# On the maximum zone-centre phonon frequency without LO shift and volume per atom of crystals of the CsCl type

Collected below are the maximum zone-centre phonon frequency without LO shift and volume per atom of 11 crystals of the CsCl type, obtained from PET-OMat-S calculations carried out with UPET 0.3.1. As for the mean atomic mass, it follows from the formula alone and is not a product of the calculations.

```
crystal  max. phonon at Γ, no LO shift (cm⁻¹)  mean atomic mass (u)  volume per atom (Å³)
NbV                                     233.4                  71.9                 15.95
YBi                                      91.8                 148.9                 29.51
TaNb                                    191.3                 136.9                 18.27
VCr                                     313.3                  51.5                 12.38
VPt                                     118.8                 123.0                 15.12
CoAg                                    207.2                  83.4                 14.44
RbAu                                     60.5                 141.2                 36.95
CsI                                      45.5                 129.9                 51.08
HfIn                                    141.6                 146.7                 22.02
MnAl                                    342.4                  41.0                 12.66
CsCl                                     73.9                  84.2                 37.27
```

Where the maximum zone-centre phonon frequency without LO shift is higher, the volume per atom is usually smaller. The tendency is not without exceptions. Thus TaNb has a higher maximum zone-centre phonon frequency without LO shift than VPt (191.3 cm⁻¹ against 118.8 cm⁻¹), yet its volume per atom is larger: 18.27 Å³ compared with 15.12 Å³. Of the crystals listed, 3 contain vanadium. Their mean volume per atom is 14.48 Å³, against 27.78 Å³ for the remainder.